The table lists density of states near the Fermi level and net spin moment per atom for 13 films with (110) faces. All values were calculated with PBEsol in GPAW.

```
crystal        crystal structure                     film  DOS within 0.2 eV of the Fermi level (states/eV per atom)  net moment per atom (μB)
Fe2CoNi(110)                Pmmm                    6.1 Å                                                      1.133                     1.917
InFeCo2(110)             Heusler                    6.2 Å                                                      0.976                     1.309
Mn2AuIr(110)              P4/mmm                    4.0 Å                                                      0.927                     2.118
NiAg(110)              CsCl type                    8.5 Å                                                      1.396                     0.191
FeCoNi(110)                 I4mm                    8.7 Å                                                      1.140                     1.684
CoGe(110)              CsCl type                   12.2 Å                                                      0.631                     0.291
FeCo2Pt(110)                Pmmm                    4.2 Å                                                      1.016                     1.681
TiTaCoRu(110)               P4mm                    8.6 Å                                                      0.833                     0.140
FePt(110)                      –   8 Å, Fe at the surface                                                      1.107                     1.693
Fe(110)                      bcc                   11.8 Å                                                      1.052                     2.222
FeRh(110)              CsCl type                    6.3 Å                                                      0.890                     2.104
CoNiPt2(110)                Pmmm                    4.3 Å                                                      1.543                     0.876
Al2CoCu(110)                   –  10 Å, Al at the surface                                                      0.486                     0.088
```

The highest density of states near the Fermi level in the table belongs to CoNiPt2(110). The lowest belongs to Al2CoCu(110). Sorting by density of states near the Fermi level gives no clear order in net spin moment per atom. The two look unrelated in this set. Split the table in two. The 4 crystals that contain nickel have a mean density of states near the Fermi level of 1.303 states/eV per atom. The rest have a mean of 0.880 states/eV per atom.